# Single layers: work function and mean nearest-neighbour distance

This entry collects work function and mean nearest-neighbour distance for 7 single layers. None of the values is measured: I calculated all of them in GPAW with MS2.

```
crystal   work function (eV)  mean nearest-neighbour distance (Å)
NiO                      4.8                               1.9030
FeCl2                    5.6                               2.4636
Ta2SiSe2                 4.9                               2.5499
FeBr2                    5.4                               2.6121
TlGeTe                   5.3                               2.6774
AlSb                     4.2                               2.7835
FeI2                     5.2                               2.8117
```

No crystal here exceeds the work function of FeCl2, which is 5.6 eV, and none falls below that of AlSb, which is 4.2 eV. Sorting the crystals by work function brings no clear order into their mean nearest-neighbour distance.